**Calculated mean nearest-neighbour distance and density for crystals that contain magnesium**

12 crystals that contain magnesium. Columns: mean nearest-neighbour distance and density. Values calculated with optB88-vdW, run in SIESTA 5.4.2. The mean atomic mass column comes from the formula, not from the calculations.

```
crystal             mean atomic mass (u)  mean nearest-neighbour distance (Å)  density (g/cm³)
Mg2SiGeN4 (I-4)                       26                                1.875             3.69
Mg4As2S (P4/mmm)                      40                                2.663             2.94
LiMgBi (P4/nmm)                       80                                2.931             5.58
CaMg5GeSnO2 (Amm2)                    38                                2.346             3.73
MgSe (P4_2/mnm)                       52                                2.578             3.05
MgZnO2 (P4/mmm)                       30                                2.143             5.12
Y2Mg3Ag5 (Amm2)                       79                                2.744             5.94
MgF2 (rutile)                         21                                1.993             3.08
MgAg3 (Cu3Au type)                    87                                2.935             8.08
LiMgPtSn (F-43m)                      86                                2.824             8.26
MgCdTe2 (P3m1)                        98                                2.832             4.61
MgO (wurtzite)                        20                                1.999             2.73
```

Of all entries, LiMgPtSn has the highest density and MgO the lowest (8.26 g/cm³ and 2.73 g/cm³). Where the mean atomic mass is higher, the density is mostly higher too. Mg4As2S vs Mg2SiGeN4: the mean atomic mass of Mg4As2S is higher (40 u vs 26 u), its density lower (2.94 g/cm³ vs 3.69 g/cm³). Contrary to the trend. Although the atoms of Mg4As2S are heavier than those of Mg2SiGeN4, Mg4As2S is less dense, because each atom takes up more room (22.50 Å³ against 11.54 Å³).